Results for elemental crystals: density of states near the Fermi level, Fermi velocity, product of resistivity and mean free path and Drude plasma energy

The table lists the density of states near the Fermi level, Fermi velocity, product of resistivity and mean free path and Drude plasma energy of 9 elemental crystals, calculated with PBE in FLEUR.

| crystal | structure | DOS within 0.2 eV of the Fermi level (states/eV per atom) | mean Fermi velocity (×10⁵ m/s) | resistivity × mean free path (×10⁻¹⁶ Ω m²) | Drude plasma energy (eV) |
|---|---|---|---|---|---|
| Sc | hcp | 2.0 | 2.315 | 9.02 | 3.8 |
| Li | hcp | 0.5 | 7.667 | 9.53 | 6.5 |
| Pt | fcc | 1.9 | 4.094 | 3.60 | 8.5 |
| Au | fcc | 0.3 | 13.214 | 8.68 | 8.7 |
| Cu | fcc | 0.3 | 10.791 | 6.76 | 8.9 |
| Au | bcc | 0.3 | 13.751 | 8.49 | 8.9 |
| Nb | bcc | 1.6 | 5.506 | 3.95 | 9.1 |
| In | I4/mmm | 0.5 | 14.324 | 7.51 | 10.0 |
| Ru | fcc | 1.1 | 6.661 | 3.55 | 10.4 |

The density of states near the Fermi level mostly fell as the Fermi velocity rose across the table. In (Fermi velocity 14.324 ×10⁵ m/s, density of states near the Fermi level 0.5 states/eV per atom) and Cu (Fermi velocity 10.791 ×10⁵ m/s, density of states near the Fermi level 0.3 states/eV per atom) did not fit: the crystal with the higher Fermi velocity had the higher density of states near the Fermi level.